### Calculated minimum optical phonon frequency, refractive index, density and birefringence of crystals that contain cadmium

The table lists the minimum optical phonon frequency, refractive index, density and birefringence of 9 crystals that contain cadmium, calculated with PBE+D3(BJ) in Quantum ESPRESSO 7.5.

| crystal | structure | min. optical phonon at Γ (cm⁻¹) | long-wavelength refractive index | density (g/cm³) | birefringence, extraordinary less ordinary index |
|---|---|---|---|---|---|
| CdF2 | fluorite | 208.72 | 1.7 | 6.163 | 0.00 |
| CdCl2 | R-3m | 125.81 | 1.9 | 4.042 | -0.17 |
| CdCl2 | P6_3mc | 24.27 | 1.9 | 4.051 | -0.17 |
| CdCl2 | CdI2 type | 129.43 | 1.9 | 4.056 | -0.17 |
| CdBr2 | R-3m | 75.60 | 2.0 | 5.187 | -0.18 |
| CdBr2 | P6_3mc | 20.31 | 2.0 | 5.204 | -0.17 |
| CdCl2 | fluorite | 93.98 | 2.1 | 4.417 | 0.00 |
| CdI2 | R-3m | 51.69 | 2.3 | 5.702 | -0.19 |
| CdI2 | P6_3mc | 16.60 | 2.3 | 5.708 | -0.16 |

The refractive index is mostly lower where the minimum optical phonon frequency is higher, though not in every case. The tendency does not hold for CdCl2 (fluorite) and CdCl2 (P6_3mc). The minimum optical phonon frequency of CdCl2 (fluorite) is higher, 93.98 cm⁻¹ against 24.27 cm⁻¹, but its refractive index, 2.1, is higher than that of CdCl2 (P6_3mc), 1.9. Of the crystals listed, CdF2 has the highest minimum optical phonon frequency (208.72 cm⁻¹) and CdI2 (P6_3mc) the lowest minimum optical phonon frequency (16.60 cm⁻¹).